## Minimum direct gaps, calculated for crystals that contain aluminium

Calculated with PBEsol+D3(BJ) in GPAW 26.7.0, the minimum direct gaps of 12 crystals that contain aluminium are listed here. All calculations use structures relaxed with PBE. The mean atomic masses are fixed by the formulas and were not calculated. Not all of these crystals are necessarily possible to make, which these calculations cannot show, and some exist only on paper.

```
crystal     structure  minimum direct gap (eV)  mean atomic mass (u)
Al2BN3         Cmc2_1                      4.8                    18
AlGa2BN4           Pm                      2.8                    29
Al2S3            R-3c                      2.6                    30
AlP          wurtzite                      2.3                    29
AlGa2InO6          Cm                      2.1                    38
AlGa2InS6          Cm                      1.0                    47
GaAl3As4           Pm                      1.0                    56
AlGa2BP4           Pm                      0.7                    38
Al4Sb2AsP          Pm                      0.7                    57
Al3GaB2P6          Cm                      0.7                    30
AlGa2InSe6         Cm                      0.4                    76
AlIn2As2P          Cm                      0.4                    73
```

Mean atomic mass and minimum direct gap tend to move in opposite directions in this table. An exception is AlGa2InS6. Its mean atomic mass, 47 u, is higher than that of Al3GaB2P6, 30 u, but its minimum direct gap, 1.0 eV, is larger than the 0.7 eV of Al3GaB2P6. Averaged over the 3 crystals that contain arsenic, the minimum direct gap is 0.7 eV, against 1.9 eV for the rest.